The table below collects the density of states near the Fermi level and lattice parameter a of 14 crystals of the NiAs type, all of which were calculated at the PBE+D3(BJ) level with VASP 6.6.1.

```
crystal	DOS within 0.2 eV of the Fermi level (states/eV per atom)	a (Å)
PtTe	0.56	4.218
BiTe	0.60	4.122
AuSe	0.65	4.086
LuTe	0.79	4.000
HgSe	0.32	3.989
InAs	0.40	3.950
BiSe	0.51	3.838
InS	0.34	3.817
GaSe	0.29	3.769
AlAs	0.20	3.726
GaAs	0.42	3.714
GaS	0.28	3.573
SiC	0.11	2.843
MoN	0.47	2.835
```

In most of these crystals a higher density of states near the Fermi level is matched by a larger lattice parameter a, although this holds as a tendency rather than a rule. One pair that goes against it is MoN and GaSe. Although MoN has the higher density of states near the Fermi level, 0.47 states/eV per atom compared with 0.29 states/eV per atom, its lattice parameter a of 2.835 Å is smaller than the 3.769 Å of GaSe. MoN has the smallest lattice parameter a in the table, 2.835 Å, whereas that of PtTe, 4.218 Å, is the largest.